Computed lattice parameter a and minimum direct gap of crystals of space group P-43m

Quantum ESPRESSO calculations at the PBE+D3 level provide the lattice parameter a and minimum direct gap listed here for 8 crystals of space group P-43m. Unlike the other columns, the mean atomic mass comes directly from the formula.

```
crystal,a (Å),mean atomic mass (u),minimum direct gap (eV)
Cd4SeS3,5.927,78.10,0.913
B4P3N,4.321,18.77,0.592
Al4P3N,5.186,26.86,0.636
Zn3CdTe4,6.214,102.37,1.043
Zn3CdSe4,5.771,78.05,1.044
Zn3CdS4,5.497,54.60,1.796
Al4Sb3P,5.998,63.02,0.998
Zn4SeS3,5.449,54.58,1.871
```

The table shows a tendency for a larger lattice parameter a to go along with a higher mean atomic mass. Not every pair follows this. For Al4Sb3P, the lattice parameter a is larger than for Cd4SeS3 (5.998 Å against 5.927 Å), but the mean atomic mass is lower (63.02 u against 78.10 u). A mean lattice parameter a of 5.852 Å is found for the 4 crystals that contain cadmium, against 5.239 Å for the others.